Using PBE as implemented in the unnamed plane-wave code, the density of states near the Fermi level, maximum shift of a host atom and defect formation energy were computed for 10 hydrogen interstitials. The table summarizes these values.

```
crystal   crystal structure                            defect  DOS within 0.4 eV of the Fermi level (states/eV per atom)  max. shift of a host atom (Å)  defect formation energy (eV)
YTiSi                P4/nmm  H interstitial, cell of 25 atoms                                                      0.970                          0.071                        −0.742
BaPd2As2             P4/mmm  H interstitial, cell of 31 atoms                                                      0.368                          0.135                         0.068
Ba2VSbO6             P4/mmm  H interstitial, cell of 31 atoms                                                      0.232                          0.386                         0.542
ZrGa3                I4/mmm  H interstitial, cell of 33 atoms                                                      0.244                          0.125                         0.602
Re2C               P6_3/mmc  H interstitial, cell of 25 atoms                                                      0.251                          0.025                         0.632
Al                 P6_3/mmc  H interstitial, cell of 49 atoms                                                      0.395                          0.172                         0.661
W5Mo2C7                  Cm  H interstitial, cell of 43 atoms                                                      0.153                          0.068                         0.704
GaAlSb2                C2/m  H interstitial, cell of 33 atoms                                                      0.390                          0.196                         0.712
Os                      hcp  H interstitial, cell of 37 atoms                                                      0.583                          0.038                         0.848
AlCu                 P4/mmm  H interstitial, cell of 33 atoms                                                      0.312                          0.298                         1.044
```

The values of maximum shift of a host atom span the interval between the H interstitial in Re2C, at 0.025 Å, and the H interstitial in Ba2VSbO6, at 0.386 Å. No clear connection between the density of states near the Fermi level and the maximum shift of a host atom can be seen among these crystals.